### Crystals of space group P-6m2 and their Debye temperature, density and mean nearest-neighbour distance

For 13 crystals of space group P-6m2, the table gives the Debye temperature, density and mean nearest-neighbour distance. These values come from calculations with PBEsol, carried out in VASP 6.6.1.

| crystal | elastic Debye temperature (K) | density (g/cm³) | mean nearest-neighbour distance (Å) |
|---|---|---|---|
| LaLuO3 | 314.04 | 6.119 | 2.289 |
| Al3Cd | 296.80 | 4.556 | 2.846 |
| Al2CuIr | 391.09 | 9.307 | 2.572 |
| CaScSiH | 404.29 | 2.551 | 2.358 |
| CsZnSb | 187.45 | 5.035 | 3.064 |
| Nb4AlSiN2 | 517.08 | 7.005 | 2.317 |
| Al2CuPt | 328.90 | 9.129 | 2.573 |
| NbAlWC | 509.20 | 9.589 | 2.299 |
| TiCo6W | 535.78 | 11.015 | 2.436 |
| Mo2AsP | 529.69 | 8.263 | 2.464 |
| YMg | 233.12 | 3.441 | 3.303 |
| ScV2BrN2 | 508.00 | 5.571 | 2.089 |
| Sn2SbCl | 163.30 | 5.572 | 3.071 |

There is an inverse tendency here: a higher Debye temperature usually comes with a smaller mean nearest-neighbour distance. One exception is Mo2AsP compared with LaLuO3. Although the Debye temperature of Mo2AsP is higher, at 529.69 K against 314.04 K, its mean nearest-neighbour distance of 2.464 Å is larger than the 2.289 Å of LaLuO3. Of all the crystals listed, TiCo6W has the highest Debye temperature (535.78 K) and Sn2SbCl the lowest (163.30 K).